Calculated Fermi velocities of crystals that contain tin

This table gives Fermi velocities for 14 crystals that contain tin. None of these values are measured. They come from PBEsol calculations carried out in FLEUR MaX-R8.1. Unlike the other columns, the mean atomic mass follows from the chemical formula and needs no calculation.

| crystal | structure | mean Fermi velocity (×10⁵ m/s) | mean atomic mass (u) |
|---|---|---|---|
| NiSnTe2 | R-3m | 7.278 | 108.15 |
| HgSnPb2 | Cm | 10.362 | 183.42 |
| Pt3Sn | Cu3Au type | 3.116 | 175.99 |
| Mg3Sn | Cu3Au type | 9.653 | 47.91 |
| InSn | NiAs type | 10.416 | 116.76 |
| Zr3Sn | Fm-3m | 2.308 | 98.10 |
| MnRh2Sn | Heusler | 4.143 | 94.87 |
| Ag2PdSn | F-43m | 10.087 | 110.22 |
| MgZnAgSn | F-43m | 10.401 | 79.07 |
| SnC | WC type | 8.062 | 65.36 |
| SnPbPF | Amm2 | 5.318 | 93.97 |
| SnSbF | P-6m2 | 7.048 | 86.49 |
| CaSn | Cmcm | 4.211 | 79.39 |
| FeRu2Sn | Heusler | 3.434 | 94.17 |

- In this table there is no clear relation between the Fermi velocity and the mean atomic mass.
- The Fermi velocity is highest for InSn (10.416 ×10⁵ m/s) and lowest for Zr3Sn (2.308 ×10⁵ m/s).
- Although the Fermi velocity of HgSnPb2 (10.362 ×10⁵ m/s) is close to that of InSn (10.416 ×10⁵ m/s), their mean atomic masses differ clearly, at 183.42 u and 116.76 u.